Calculated band gaps for crystals of space group R3m that contain sulfur

We calculated the band gaps of 11 crystals of space group R3m that contain sulfur with HSE06@PBE, using GPAW, and collect the values below. Structures used here come from earlier relaxations with rev-vdW-DF2. Mean atomic masses are taken from the formulas and do not depend on the calculations.

| crystal | band gap (eV) | mean atomic mass (u) |
|---|---|---|
| HgPbSeS | 0.9 | 129.71 |
| SnPbTeS | 0.4 | 121.39 |
| Bi2SO2 | 1.8 | 96.40 |
| GeSnTeS | 0.5 | 87.75 |
| CdSnSeS | 0.8 | 85.54 |
| ZnPbS2 | 1.3 | 84.17 |
| MgPbS2 | 1.9 | 73.91 |
| CdSnS2 | 1.3 | 73.81 |
| Ge4Se3S | 0.4 | 69.94 |
| GeS | 0.6 | 52.34 |
| SrGeS3 | 0.5 | 51.29 |

Knowing the band gap of a crystal here says little about its mean atomic mass. Among the 4 crystals that contain germanium, the band gap averages 0.5 eV. Outside this group the average is 1.2 eV.